The table below lists elastic constant C44 and formation energy for 8 crystals of four elements, all calculated with MACE-MPA-0 in MACE.

| crystal | structure | C44 (GPa) | formation energy (eV/atom) |
|---|---|---|---|
| HfTiNb2Si4 | R3m | 109.53 | -0.38 |
| Y2ScInN4 | R-3m | 90.95 | -1.26 |
| HfWMo2N4 | P3m1 | 163.50 | -0.54 |
| HfTa3P2C2 | P3m1 | 92.27 | -0.59 |
| Ba4Zr5PbO15 | P4/mmm | 70.49 | -3.21 |
| TaAlCoRh | P4mm | 89.95 | -0.61 |
| TiAl2Mo3C2 | P3m1 | 110.22 | -0.36 |
| MnCo3Ni3Pt | P-4m2 | 134.86 | -0.03 |

For Ba4Zr5PbO15 the elastic constant C44 is 70.49 GPa, the lowest in the set, whereas HfWMo2N4 reaches 163.50 GPa, the highest. There is a tendency for formation energy and elastic constant C44 to rise together: where the formation energy is higher, the elastic constant C44 is usually higher too. Compare TiAl2Mo3C2 with HfWMo2N4: TiAl2Mo3C2 has the higher formation energy, -0.36 eV/atom against -0.54 eV/atom, while its elastic constant C44 of 110.22 GPa is lower than the 163.50 GPa of HfWMo2N4.